Calculated formation energy, volume per atom and density of crystals that contain selenium

For 18 crystals that contain selenium, the formation energy, volume per atom and density given below were obtained from SevenNet-l3i5 calculations carried out in SevenNet. Unlike the other columns, the mean atomic mass is determined by the formula alone and was not calculated.

```
crystal             formation energy (eV/atom)  mean atomic mass (u)  volume per atom (Å³)  density (g/cm³)
Ge2SeS (R-3m)                           −0.193                    64                  21.6            4.931
NbSe2F (P4/mmm)                         −1.084                    67                  26.4            4.246
Zn2Cd3Se2S3 (R3m)                       −0.680                    72                  25.2            4.763
GaCuSe2 (P6_3/mmc)                      −0.218                    73                  23.5            5.148
VSbSe4 (Imma)                           −0.393                    81                  25.5            5.308
PdSe (P4_2/m)                           −0.329                    93                  20.6            7.467
Sn4Se3S (P4/mmm)                        −0.421                    93                  27.1            5.702
Cd4Fe2Te3Se3 (Pm)                       −0.299                    98                  30.2            5.405
MgZnHg2Se4 (I-42m)                      −0.569                   101                  28.1            5.963
Gd2SeO (R-3m)                           −2.204                   102                  19.5            8.724
PbSeS (P4/mbm)                          −0.309                   106                  26.1            6.749
Mn2HgTe2Se (P3m1)                       −0.203                   107                  31.1            5.746
BaZrPb2Se7 (Imma)                       −0.763                   109                  32.0            5.640
ZnHg2Se2S (Cm)                          −0.358                   109                  27.0            6.739
ZnCd4HgTe3Se3 (Cm)                      −0.468                   111                  32.1            5.756
HgCdSe2 (P3m1)                          −0.413                   118                  30.4            6.425
ZnPbTeSe (R3m)                          −0.366                   120                  29.8            6.679
Pb2SeS (R-3m)                           −0.552                   131                  28.6            7.631
```

A higher mean atomic mass is, for most entries, accompanied by a larger volume per atom. Compared with NbSe2F, Gd2SeO combines a higher mean atomic mass (102 u versus 67 u) with a smaller volume per atom (19.5 Å³ versus 26.4 Å³), contrary to the tendency stated above.